Films that contain zirconium and their density of states near the Fermi level, surface energy and mean nearest-neighbour distance

This table covers 10 films that contain zirconium. It gives their density of states near the Fermi level, surface energy and mean nearest-neighbour distance, calculated with r2SCAN. The program was the unnamed code.

```json
[
  {"crystal": "Zr3AlIn2(110)", "crystal structure": "P4/mmm", "film": "8.7 Å", "DOS within 0.2 eV of the Fermi level (states/eV per atom)": 0.94, "surface energy (J/m²)": 1.417, "mean nearest-neighbour distance (Å)": 3.010},
  {"crystal": "Zr2Sb(100)", "crystal structure": "I4/mmm", "film": "8.2 Å", "DOS within 0.2 eV of the Fermi level (states/eV per atom)": 1.04, "surface energy (J/m²)": 1.565, "mean nearest-neighbour distance (Å)": 2.937},
  {"crystal": "Zr2Ni(101)", "crystal structure": "I4/mcm", "film": "6.0 Å", "DOS within 0.2 eV of the Fermi level (states/eV per atom)": 1.11, "surface energy (J/m²)": 1.855, "mean nearest-neighbour distance (Å)": 2.593},
  {"crystal": "ZrTi2O(100)", "crystal structure": "Cmmm", "film": "9.3 Å", "DOS within 0.2 eV of the Fermi level (states/eV per atom)": 0.81, "surface energy (J/m²)": 1.935, "mean nearest-neighbour distance (Å)": 2.133},
  {"crystal": "Zr2SiC(010)", "crystal structure": "Pmc2_1", "film": "15.1 Å", "DOS within 0.2 eV of the Fermi level (states/eV per atom)": 0.37, "surface energy (J/m²)": 2.102, "mean nearest-neighbour distance (Å)": 2.354},
  {"crystal": "ZrSi(100)", "crystal structure": "Pnma", "film": "3.5 Å", "DOS within 0.2 eV of the Fermi level (states/eV per atom)": 0.64, "surface energy (J/m²)": 2.412, "mean nearest-neighbour distance (Å)": 2.554},
  {"crystal": "ZrTi7N4(010)", "crystal structure": "Amm2", "film": "7.0 Å", "DOS within 0.2 eV of the Fermi level (states/eV per atom)": 0.73, "surface energy (J/m²)": 2.424, "mean nearest-neighbour distance (Å)": 2.035},
  {"crystal": "ZrTi2N3(10-10)", "crystal structure": "P-3m1", "film": "10.6 Å", "DOS within 0.2 eV of the Fermi level (states/eV per atom)": 0.44, "surface energy (J/m²)": 2.662, "mean nearest-neighbour distance (Å)": 2.050},
  {"crystal": "ZrTiVN3(11-20)", "crystal structure": "P3m1", "film": "4.6 Å", "DOS within 0.2 eV of the Fermi level (states/eV per atom)": 0.51, "surface energy (J/m²)": 2.669, "mean nearest-neighbour distance (Å)": 2.017},
  {"crystal": "ZrHfC2(11-20)", "crystal structure": "P-6m2", "film": "8.3 Å", "DOS within 0.2 eV of the Fermi level (states/eV per atom)": 0.37, "surface energy (J/m²)": 3.481, "mean nearest-neighbour distance (Å)": 2.232}
]
```

The surface energy ranges from 1.417 J/m² for Zr3AlIn2(110) to 3.481 J/m² for ZrHfC2(11-20). The mean nearest-neighbour distance and the surface energy tend to move in opposite directions. A larger mean nearest-neighbour distance usually comes with a lower surface energy. An exception: ZrHfC2(11-20) has a larger mean nearest-neighbour distance than ZrTi7N4(010) (2.232 Å against 2.035 Å). Its surface energy is higher all the same (3.481 J/m² against 2.424 J/m²).